This memo covers 9 point defects in crystals that contain sulfur. For each one the table gives the distance to the site's neighbours, change in volume per atom and maximum gap near the Fermi level, calculated with PBE in VASP 6.6.1.

| crystal | crystal structure | defect | mean distance to neighbours (Å) | change in volume (%) | max. gap near the Fermi level (eV) |
|---|---|---|---|---|---|
| CsLiSO4 | P6_3 | Ba-doped, cell of 28 atoms | 3.0531 | -0.308 | 3.726 |
| Mg4Se3S | Pm-3m | Sb-doped, cell of 32 atoms | 2.9061 | 2.842 | 1.071 |
| ZnS | P6_3mc | 16.7% Br | 2.7834 | 7.442 | 0.851 |
| Cd5Te4S | R3m | Al-doped, cell of 30 atoms | 2.6805 | -0.017 | 0.284 |
| Cd5TeSe2S2 | I-4m2 | 10% Ga | 2.6716 | -0.374 | 0.331 |
| MgIn4CdS8 | F-43m | 12.5% Zn | 2.5569 | -1.602 | 1.291 |
| CdZnS2 | P3m1 | In-doped, cell of 32 atoms | 2.5473 | 1.050 | 1.134 |
| Zn4Te3S | P-43m | 25% Cu | 2.5309 | -3.741 | 0.920 |
| Sn2SeS3 | Imm2 | N-doped, cell of 24 atoms | 2.2133 | -1.701 | 0.291 |

I find the largest change in volume per atom for ZnS with 16.7% Br, 7.442 %, and the smallest change in volume per atom for Zn4Te3S with 25% Cu, -3.741 %. Change in volume per atom and distance to the site's neighbours broadly move together. Most crystals with a larger change in volume per atom also have a larger distance to the site's neighbours. I find that ZnS with 16.7% Br and Ba-doped CsLiSO4 break the tendency. ZnS with 16.7% Br has the larger change in volume per atom (7.442 % to -0.308 %), while its distance to the site's neighbours, 2.7834 Å, is smaller than that of Ba-doped CsLiSO4, 3.0531 Å.